**Point defects in crystals that contain gallium: maximum shift of a host atom, defect formation energy and outward shift of the neighbours**

The table below lists the maximum shift of a host atom, defect formation energy and outward shift of the neighbours of 9 point defects in crystals that contain gallium, all calculated with PBEsol in the unnamed code.

| crystal | crystal structure | defect | max. shift of a host atom (Å) | defect formation energy (eV) | mean outward shift of neighbours (Å) |
|---|---|---|---|---|---|
| Sc2AlGaN4 | I-4 | Al vacancy, cell of 31 atoms | 0.5 | 9.50 | 0.497 |
| Ba2NbGaO6 | P4/mmm | Nb vacancy, cell of 39 atoms | 0.4 | 15.34 | 0.200 |
| Ga6SbAsP4 | C222 | As-on-Ga antisite (next to 4 P), cell of 48 atoms | 0.1 | 2.18 | 0.133 |
| Li3AlGa2O6 | Cm | O vacancy (site 2 of 4), cell of 35 atoms | 0.3 | 2.98 | 0.112 |
| Ga2In2AsN3 | R3m | N vacancy (next to 1 Ga and 3 In), cell of 31 atoms | 0.1 | 1.75 | -0.078 |
| GaInSb2 | R3m | Ga-on-In antisite (site 2 of 2), cell of 32 atoms | 0.2 | -0.12 | -0.118 |
| AlGaInSb3 | Cm | Ga-on-In antisite, cell of 36 atoms | 0.1 | -0.05 | -0.127 |
| Ga4InP5 | R3m | P vacancy (site 5 of 5), cell of 29 atoms | 0.8 | 3.11 | -0.188 |
| Ga6Sb3As2P | Cm | Ga vacancy (site 6 of 6), cell of 23 atoms | 0.7 | 2.21 | -0.291 |

The highest defect formation energy in the table is that of the Nb vacancy in Ba2NbGaO6, at 15.34 eV. At the other end stands the Ga-on-In antisite in GaInSb2, with -0.12 eV. As a rule, the maximum shift of a host atom and the defect formation energy rise together here, although the rule need not hold for every pair. Not every pair follows this. Although the Ga-on-In antisite in GaInSb2 has a larger maximum shift of a host atom than the As-on-Ga antisite in Ga6SbAsP4 (0.2 Å against 0.1 Å), its defect formation energy is lower (-0.12 eV against 2.18 eV). We see the same departure from the trend for the P vacancy in Ga4InP5 and the Nb vacancy in Ba2NbGaO6. Although the P vacancy in Ga4InP5 has a larger maximum shift of a host atom than the Nb vacancy in Ba2NbGaO6 (0.8 Å versus 0.4 Å), its defect formation energy (3.11 eV) is lower than that of the Nb vacancy in Ba2NbGaO6 (15.34 eV). Averaged over the 4 crystals that contain antimony, the defect formation energy is 1.05 eV, against 6.54 eV for the remaining crystals.